# Table of minimum direct gap and formation energy for crystals of three elements

Using VASP 6.6.1 and PBEsol, the minimum direct gap and formation energy were calculated for 14 crystals of three elements, as listed in the table below.

\begin{tabular}{lrr}
\hline
crystal & minimum direct gap (eV) & formation energy (eV/atom) \\
\hline
K2NaAs (P6\_3/mmc) & 0.2 & -0.37 \\
Sn4Se5S3 (Cm) & 0.3 & -0.37 \\
Na3AsSe4 (P-42\_1c) & 0.4 & -0.68 \\
Ga3In2N5 (R-3m) & 0.8 & 0.00 \\
TiIrAs (half-Heusler) & 0.9 & -0.84 \\
ScAuO3 (C2/c) & 1.0 & -1.82 \\
CsPbBr3 (I4/mcm) & 1.6 & -1.42 \\
AlGa5N6 (P3m1) & 2.1 & -0.77 \\
ZnTe2O5 (Pbcn) & 2.3 & -1.21 \\
HfTiO4 (P2/c) & 2.9 & -3.39 \\
ScAlO3 (R-3c) & 4.0 & -3.31 \\
Lu4Y2O9 (R3) & 4.1 & -3.59 \\
ZrSiO4 (Ima2) & 4.5 & -3.00 \\
K2MgCl4 (I4/mmm) & 5.1 & -1.97 \\
\hline
\end{tabular}

The formation energy ranges from -3.59 eV/atom for Lu4Y2O9 up to 0.00 eV/atom for Ga3In2N5. In general, where the formation energy is higher, the minimum direct gap is smaller, with some exceptions. It does not hold for K2MgCl4 and HfTiO4. Here the crystal with the higher formation energy, K2MgCl4 (-1.97 eV/atom against -3.39 eV/atom), is also the one whose minimum direct gap is larger (5.1 eV against 2.9 eV). Splitting the table helps here: 6 crystals contain oxygen, with a mean formation energy of -2.72 eV/atom, against -0.80 eV/atom for the others.